Calculations with PBE in VASP supplied the density and volume per atom shown here for 6 crystals that contain carbon. Only the formula is needed for the mean atomic mass, so it is not a result of the calculations.

\begin{tabular}{lrrrr}
\hline
crystal & structure & density (g/cm³) & mean atomic mass (u) & volume per atom (Å³) \\
\hline
SiC4 & C2/m & 1.93 & 15.23 & 13.13 \\
NbC4 & I4/mmm & 4.54 & 28.19 & 10.32 \\
Ti4RuC & P-6m2 & 5.70 & 50.76 & 14.78 \\
GaAuC2N2 & Immm & 6.08 & 53.12 & 14.50 \\
CoBiC & P4/nmm & 9.41 & 93.31 & 16.47 \\
Ta5C & P-6m2 & 15.39 & 152.79 & 16.49 \\
\hline
\end{tabular}

At 16.49 Å³, the volume per atom of Ta5C is the largest listed. NbC4 sits at the other end with 10.32 Å³. As a rule, though not always, the entries with a larger volume per atom also show a higher mean atomic mass.

SiC4 and NbC4 run against this tendency: SiC4 has the larger volume per atom of the two (13.13 Å³ against 10.32 Å³), yet its mean atomic mass is lower (15.23 u against 28.19 u). For CoBiC and Ta5C, the volume per atom hardly differs (16.47 Å³ against 16.49 Å³), while the mean atomic mass does (93.31 u against 152.79 u).